For 9 crystals with the zinc-blende structure, the minimum direct gaps were calculated with HSE06+D3(BJ) using VASP 6.6.1. The values are given below. The crystal structures had been relaxed beforehand with PBEsol, a different method from the one used here. Unlike the other columns, the mean atomic mass is taken from the formula rather than from the calculations.

| crystal | minimum direct gap (eV) | mean atomic mass (u) |
|---|---|---|
| CdTe | 1.55 | 120.00 |
| InP | 1.49 | 72.90 |
| SnC | 1.70 | 65.36 |
| MgSe | 3.65 | 51.64 |
| GaP | 2.90 | 50.35 |
| ZnS | 3.48 | 48.72 |
| GaN | 3.05 | 41.87 |
| AlP | 4.22 | 28.98 |
| SiC | 5.75 | 20.05 |

Mean atomic mass and minimum direct gap run roughly against each other: the crystals with a higher mean atomic mass mostly have a smaller minimum direct gap. An exception is found for MgSe and GaN: MgSe has the higher mean atomic mass of the two (51.64 u against 41.87 u), yet its minimum direct gap is larger (3.65 eV against 3.05 eV).